## Numerical results for crystals of three elements: Fermi velocity and density of states near the Fermi level

The table lists the calculated Fermi velocity and density of states near the Fermi level of 9 crystals of three elements. All values were obtained with RPBE in SIESTA. Before these calculations, all structures had been relaxed with PBE.

```
crystal  structure  mean Fermi velocity (×10⁵ m/s)  DOS within 0.2 eV of the Fermi level (states/eV per atom)
Al2CuAg      P-6m2                             8.9                                                        0.3
TaWMo         Fmm2                             7.4                                                        0.5
V2BC        P4/mmm                             3.7                                                        0.5
NiAgW2        Pmmm                             3.6                                                        1.1
Ni2SeS       P-6m2                             3.5                                                        0.7
MnFePt2      I-4m2                             3.5                                                        0.6
TaCoMo        P3m1                             3.4                                                        1.0
TaCrCo        P3m1                             2.7                                                        0.8
Co2NiMo       Pmm2                             2.4                                                        1.2
```

As a tendency, the crystals with the higher Fermi velocities have the lower densities of states near the Fermi level. The tendency does not hold for NiAgW2 compared with TaCrCo. Although the Fermi velocity of NiAgW2 is higher, at 3.6 ×10⁵ m/s against 2.7 ×10⁵ m/s, its density of states near the Fermi level of 1.1 states/eV per atom is higher than the 0.8 states/eV per atom of TaCrCo. The Fermi velocity ranges from 2.4 ×10⁵ m/s for Co2NiMo to 8.9 ×10⁵ m/s for Al2CuAg.